The table lists the transverse speed of sound, density and longitudinal speed of sound of 14 crystals of space group Fm-3m, calculated with PET-OMat-S in UPET.

```
crystal    transverse speed of sound (km/s)  density (g/cm³)  longitudinal speed of sound (km/s)
FeAu7                                   0.9            17.08                                 3.0
K2ReBr6                                 1.1             4.08                                 2.1
K2CuPbBr6                               1.2             4.10                                 2.8
Ta3Fe                                   2.0            15.38                                 4.3
Al7Ag                                   2.4             3.71                                 5.3
Ni6Cu2C                                 2.9             8.63                                 5.8
MnNi6Pt                                 2.9            10.64                                 5.5
In2Co6CN                                3.1             8.93                                 5.8
Co7W                                    3.1            10.94                                 5.5
VMo3                                    3.2             9.28                                 6.2
CaMnF6                                  3.2             2.51                                 6.1
MnCo6O8                                 3.3             5.70                                 6.3
NbW7C8                                  3.5            14.44                                 6.6
LaGdB12                                 4.3             5.01                                 7.6
```

The highest density in the table belongs to FeAu7, the lowest density to CaMnF6. Between transverse speed of sound and density, the values in the table reveal no clear connection.